A table of crystals of space group P4_2/mmc: lattice parameter a, minimum optical phonon frequency and maximum zone-centre phonon frequency without LO shift

Using PBE in VASP, we calculated the lattice parameter a, minimum optical phonon frequency and maximum zone-centre phonon frequency without LO shift of 9 crystals of space group P4_2/mmc, and the results are collected in the table below.

```
crystal,a (Å),min. optical phonon at Γ (cm⁻¹),"max. phonon at Γ, no LO shift (cm⁻¹)"
PdS,3.54,109,387.7
NiS,3.33,146,399.4
ZrH,3.23,142,1302.3
PtS,3.53,104,454.8
TiH,2.95,193,1419.0
PdO,3.09,150,567.5
NiCu2O3,2.91,28,579.6
CuS,3.50,121,330.2
CuO,2.95,176,525.4
```

- For maximum zone-centre phonon frequency without LO shift, TiH sits at the upper end of the table with 1419.0 cm⁻¹ and CuS at the lower end with 330.2 cm⁻¹.
- A larger lattice parameter a tends to go with a lower maximum zone-centre phonon frequency without LO shift in this table.
- One pair that breaks the pattern is ZrH and CuO. Although ZrH has a larger lattice parameter a (3.23 Å, compared with 2.95 Å for CuO), its maximum zone-centre phonon frequency without LO shift is higher (1302.3 cm⁻¹, compared with 525.4 cm⁻¹).
- Averaged over the 4 crystals that contain sulfur, the maximum zone-centre phonon frequency without LO shift is 393.0 cm⁻¹. For the others, it is 878.8 cm⁻¹.
- The maximum zone-centre phonon frequency without LO shift goes up at some steps and down at others in NiS 399.4 cm⁻¹, PdS 387.7 cm⁻¹, PtS 454.8 cm⁻¹, where one element descends its group.